Table 1 gives calculated values of volume per atom and density for 11 crystals that contain boron. The calculations used PBE and were run in CP2K 2026.2. Mean atomic masses are fixed by the composition. They do not depend on the calculations.

| crystal | structure | mean atomic mass (u) | volume per atom (Å³) | density (g/cm³) |
|---|---|---|---|---|
| W4BS | I-4m2 | 130 | 14.253 | 15.111 |
| YRh3B | Pm-3m | 82 | 14.935 | 9.082 |
| Cd3Si3B2C2 | P-6m2 | 47 | 14.870 | 5.217 |
| ScBO3 | R-3c | 21 | 10.274 | 3.354 |
| Na4BN2Cl | P4/mmm | 21 | 26.937 | 1.281 |
| BN | WC type | 12 | 5.950 | 3.463 |
| In2BAs2P | I-4m2 | 70 | 22.941 | 5.082 |
| GaIn2BP4 | P-4m2 | 54 | 20.981 | 4.294 |
| FeNiB2 | Amm2 | 34 | 8.042 | 7.029 |
| NaLiB2O4 | I-4 | 14 | 8.198 | 2.925 |
| LuBO3 | R-3c | 47 | 11.600 | 6.693 |

Of the crystals listed, W4BS has the highest density, at 15.111 g/cm³. The lowest density belongs to Na4BN2Cl, at 1.281 g/cm³. In most cases, a higher mean atomic mass goes with a higher density. The trend does not hold for In2BAs2P relative to FeNiB2. The mean atomic mass is higher for In2BAs2P (70 u) than for FeNiB2 (34 u). The density of In2BAs2P (5.082 g/cm³) is nonetheless lower than that of FeNiB2 (7.029 g/cm³). In2BAs2P is less dense than FeNiB2 despite its heavier atoms. The explanation lies entirely in atomic volume. The volume per atom is 22.941 Å³ for In2BAs2P and 8.042 Å³ for FeNiB2. Another exception involves Na4BN2Cl and BN. Here Na4BN2Cl has a higher mean atomic mass, 21 u versus 12 u. Its density of 1.281 g/cm³ is still lower than the 3.463 g/cm³ of BN. Although the atoms of Na4BN2Cl are heavier than those of BN, Na4BN2Cl is less dense. The reason is its volume per atom of 26.937 Å³, compared with 5.950 Å³. Density is mean atomic mass divided by this volume.